Calculated band gap and formation energy for 8 crystals that contain zirconium follow. Method: PBE, program: CP2K 2026.2. Unlike the other columns, mean atomic mass is fixed by the formula.

```
crystal            structure  mean atomic mass (u)  band gap (eV)  formation energy (eV/atom)
ZrSiO4                Cmc2_1                  30.6            5.0                      -2.961
ZrSi3O8                 Fmm2                  25.3            4.8                      -2.920
SrZrO3      cubic perovskite                  45.4            3.3                      -3.261
Zr3HfS8                   Pm                  59.1            1.1                      -1.579
BaZrIr6Si4            P6/mmm                 124.5            0.0                      -0.571
ZrTa5C6                P-3m1                  89.0            0.0                      -0.777
Zr2CN                 P4/mmm                  52.1            0.0                      -1.420
Zr2VIr3Si3              Amm2                  99.4            0.0                      -0.933
```

The 3 crystals that contain oxygen have a mean band gap of 4.4 eV. The others average 0.2 eV. A higher formation energy generally goes with a smaller band gap, though not in every case. An exception: ZrSiO4 has a higher formation energy than SrZrO3 (-2.961 eV/atom, -3.261 eV/atom), while its band gap of 5.0 eV is larger than the 3.3 eV of SrZrO3.